## Results for crystals that contain nickel: density of states near the Fermi level, formation energy, Fermi velocity and volume per atom

The table lists the density of states near the Fermi level, formation energy, Fermi velocity and volume per atom of 7 crystals that contain nickel, calculated with PBEsol in GPAW.

```
crystal            DOS within 0.2 eV of the Fermi level (states/eV per atom)  formation energy (eV/atom)  mean Fermi velocity (×10⁵ m/s)  volume per atom (Å³)
NiMo2 (I4/mmm)                                                         1.479                        0.21                            1.99                13.887
MnCoNiPt (Pmmm)                                                        1.102                       -0.11                            2.55                11.926
TiZn2Ni (Heusler)                                                      0.507                       -0.25                            2.87                12.936
NiAgRh2 (I4/mmm)                                                       1.467                        0.28                            2.94                13.655
In2NiSn (Heusler)                                                      0.554                        0.29                            6.00                20.646
NiCu2Sb (Heusler)                                                      0.354                        0.12                            6.64                13.717
NiSi (rock salt)                                                       0.571                       -0.03                            8.09                12.898
```

Where the formation energy was higher, the volume per atom was usually larger too. Against this, MnCoNiPt had a higher formation energy than TiZn2Ni (-0.11 eV/atom and -0.25 eV/atom), while its volume per atom was smaller (11.926 Å³ and 12.936 Å³).